For 11 crystals that contain aluminium the table gives band gaps. The numbers were calculated with r2SCAN+D4, run in VASP. The crystal structures were relaxed beforehand with PBE, a different method from the one used here. Mean atomic mass is read off the composition, so it is not a result of the runs.

```
crystal,mean atomic mass (u),band gap (eV)
AlGaAsN (P3m1),46.4,0.0
AlInB2Sb4 (P-4m2),81.3,0.0
AlIn (Cmcm),70.9,0.0
AlGaIn2Sb4 (R3m),101.7,0.0
AlIn3As4 (R3m),83.9,0.3
AlB2P3 (Cmc2_1),23.6,1.4
AlInHgSe2S2 (C2),80.6,1.7
Al2AsP (R3m),40.0,1.7
Al3GaP4 (P-43m),34.3,2.0
AlInO3 (R3c),38.0,2.9
Al3GaO6 (Cm),24.7,4.3
```

Mean atomic mass and band gap roughly move against each other: where the mean atomic mass is higher, the band gap is mostly smaller. AlInO3 breaks this: its mean atomic mass is higher than that of AlB2P3, 38.0 u against 23.6 u, yet its band gap is larger, 2.9 eV against 1.4 eV.

Whether all of these crystals can be made is not something these calculations show. Some exist only on paper so far.